# Crystals that contain chlorine: band gaps

The table below gives the band gaps of 9 crystals that contain chlorine, as calculated with LDA in VASP. All structures used here were first relaxed with r2SCAN+D3(BJ). It should be understood that the mean atomic mass follows from the formula and is not a calculated result.

<table>
<tr><th>crystal</th><th>band gap (eV)</th><th>mean atomic mass (u)</th></tr>
<tr><td>H5SeC9ClO (P-1)</td><td>1.090</td><td>14</td></tr>
<tr><td>HgCl2 (Cmc2_1)</td><td>2.515</td><td>90</td></tr>
<tr><td>H2C9S2N2Cl2 (P-1)</td><td>1.130</td><td>16</td></tr>
<tr><td>PCl5 (P4/nmm)</td><td>1.027</td><td>35</td></tr>
<tr><td>H5C9SClO (P-1)</td><td>1.232</td><td>12</td></tr>
<tr><td>ZnH10C10N2Cl4 (P2_1/c)</td><td>2.067</td><td>14</td></tr>
<tr><td>TeCl (C2/m)</td><td>0.660</td><td>82</td></tr>
<tr><td>As2H2C9S2Cl2 (P-1)</td><td>0.805</td><td>23</td></tr>
<tr><td>C5Cl4 (P2_1/c)</td><td>2.091</td><td>22</td></tr>
</table>

For the crystals listed, knowledge of the band gap gives little indication of the mean atomic mass. The values of band gap lie between 0.660 eV, found for TeCl, and 2.515 eV, found for HgCl2.